**Calculated shear modulus, volume per atom and longitudinal speed of sound of crystals that contain antimony**

The shear modulus, volume per atom and longitudinal speed of sound below were calculated for 9 crystals that contain antimony with PBEsol+D3, using SIESTA. Mean atomic mass comes from the formula, not from the calculations.

| crystal | shear modulus (GPa) | volume per atom (Å³) | longitudinal speed of sound (km/s) | mean atomic mass (u) |
|---|---|---|---|---|
| InSb (zinc blende) | 20.5 | 34.49 | 3.58 | 118 |
| GaAlSb2 (P3m1) | 29.9 | 28.90 | 4.41 | 85 |
| CsKAgSbCl6 (F-43m) | 14.8 | 28.25 | 4.14 | 61 |
| AlInSbP (P3m1) | 28.7 | 27.09 | 4.69 | 74 |
| Al2SbAs (P3m1) | 32.7 | 25.98 | 5.17 | 63 |
| Ga2SbP (P-4m2) | 39.1 | 24.06 | 4.89 | 73 |
| Al3SbAsP (P3m1) | 36.5 | 24.02 | 5.76 | 51 |
| K2BiSbO6 (R3) | 27.5 | 16.44 | 4.45 | 50 |
| CuSbN2 (I-42d) | 35.2 | 13.25 | 5.25 | 53 |

The highest longitudinal speed of sound belongs to Al3SbAsP (5.76 km/s), the lowest to InSb (3.58 km/s). A higher shear modulus tends to go with a higher longitudinal speed of sound. Against this tendency, the shear modulus of Ga2SbP exceeds that of CuSbN2 (39.1 GPa against 35.2 GPa), while its longitudinal speed of sound is lower: 4.89 km/s against 5.25 km/s. For the 3 crystals that contain phosphorus, the mean longitudinal speed of sound comes to 5.11 km/s. The remaining crystals give 4.50 km/s.